The following table holds calculated values. It gives the volume per atom and formation energy for 13 crystals of space group Amm2. The calculations used PBE in GPAW 26.7.0. The mean atomic mass is fixed by the composition. It was not calculated.

| crystal | mean atomic mass (u) | volume per atom (Å³) | formation energy (eV/atom) |
|---|---|---|---|
| AlB3N4 | 14 | 7.15 | -0.9023 |
| TaNb4C3N2 | 62 | 11.27 | -0.6232 |
| HfTiPb2O6 | 74 | 14.00 | -2.3880 |
| Ba3ZrRuSnO9 | 58 | 14.27 | -2.3905 |
| Pd5IrSi2Ge | 95 | 14.91 | -0.5464 |
| NbV3O10 | 29 | 15.18 | -2.2862 |
| Hf3CoPd2Ge3 | 114 | 16.55 | -0.7233 |
| Mg3Al5 | 26 | 18.56 | 0.0168 |
| YVCoAg | 77 | 19.43 | 0.1963 |
| InAg2 | 110 | 19.75 | -0.0202 |
| Na2Ta2P3Cl3 | 61 | 20.78 | -0.5482 |
| Si5Sn | 43 | 22.66 | 0.0977 |
| Ga4SbAs3 | 78 | 25.48 | -0.2785 |

The formation energy ranges from -2.3905 eV/atom for Ba3ZrRuSnO9 to 0.1963 eV/atom for YVCoAg. In most cases, the crystal with the larger volume per atom also has the higher formation energy. Compare Ga4SbAs3 with YVCoAg. The volume per atom is larger for Ga4SbAs3 (25.48 Å³ against 19.43 Å³). The formation energy is lower for Ga4SbAs3 (-0.2785 eV/atom against 0.1963 eV/atom). This runs against the tendency. The 3 crystals that contain oxygen have a mean formation energy of -2.3549 eV/atom. The remaining crystals have a mean of -0.3331 eV/atom.